Each row of the table is one of 7 films with (11-20) faces. The columns give the mean nearest-neighbour distance, minimum direct gap and surface energy. These are results of PBE+D3 calculations in CP2K.

| crystal | crystal structure | film | mean nearest-neighbour distance (Å) | minimum direct gap (eV) | surface energy (J/m²) |
|---|---|---|---|---|---|
| BaGeF6(11-20) | R-3m | 3.7 Å | 1.954 | 5.731 | 0.4 |
| LaLuO3(11-20) | P3m1 | 3.8 Å | 2.154 | 2.970 | 1.1 |
| CdPbS2(11-20) | R-3m | 4.0 Å | 2.592 | 2.236 | 0.4 |
| HgCdTe2(11-20) | P3m1 | 9.2 Å | 2.805 | 1.187 | 0.3 |
| InSb(11-20) | wurtzite | 7.0 Å | 2.856 | 1.116 | 0.5 |
| Ga2AsN(11-20) | R3m | 7.3 Å | 2.067 | 0.594 | 0.4 |
| GaInSbP(11-20) | R3m | 6.4 Å | 2.494 | 0.571 | 0.7 |

No crystal in the table has a surface energy above that of LaLuO3(11-20), which is 1.1 J/m². No crystal has one below that of HgCdTe2(11-20), which is 0.3 J/m². Compare the surface energy with the minimum direct gap. No clear pattern appears.